**Crystals that contain platinum: net spin moment per atom, degree of spin polarisation near the Fermi level and density of states near the Fermi level**

Calculations with PW91 in FLEUR gave the net spin moment per atom, degree of spin polarisation near the Fermi level and density of states near the Fermi level of the 9 crystals that contain platinum listed here. Structural relaxation had been carried out earlier with a different method, PBEsol.

<table>
<tr><th>crystal</th><th>structure</th><th>net moment per atom (μB)</th><th>degree of spin polarisation (%)</th><th>DOS within 0.2 eV of the Fermi level (states/eV per atom)</th></tr>
<tr><td>FePt</td><td>CsCl type</td><td>1.70</td><td>80.04</td><td>1.29</td></tr>
<tr><td>Al2Co3Pt3</td><td>Fmmm</td><td>0.58</td><td>70.84</td><td>1.07</td></tr>
<tr><td>Co2NiPt</td><td>Cmmm</td><td>1.11</td><td>66.86</td><td>1.07</td></tr>
<tr><td>Fe2CoPt</td><td>Pmmm</td><td>1.82</td><td>53.80</td><td>1.06</td></tr>
<tr><td>Fe3Pt</td><td>P4/mmm</td><td>2.12</td><td>55.94</td><td>0.97</td></tr>
<tr><td>Fe2Ni3Pt3</td><td>P4mm</td><td>1.13</td><td>53.96</td><td>0.88</td></tr>
<tr><td>Fe3Co4Pt</td><td>Cmmm</td><td>1.89</td><td>45.30</td><td>0.63</td></tr>
<tr><td>Fe2CoNi3Pt2</td><td>Pmm2</td><td>1.29</td><td>42.98</td><td>0.63</td></tr>
<tr><td>MnAgPtGe</td><td>F-43m</td><td>1.02</td><td>2.10</td><td>0.36</td></tr>
</table>

The crystals with the higher density of states near the Fermi level generally also had the higher degree of spin polarisation near the Fermi level. Not every crystal followed this tendency. Fe2CoPt, with a density of states near the Fermi level of 1.06 states/eV per atom, had a higher density of states near the Fermi level than Fe3Pt (0.97 states/eV per atom), yet its degree of spin polarisation near the Fermi level of 53.80 % was lower than the 55.94 % of Fe3Pt. Of the crystals listed, FePt had the highest density of states near the Fermi level, 1.29 states/eV per atom, and MnAgPtGe had the lowest density of states near the Fermi level, 0.36 states/eV per atom.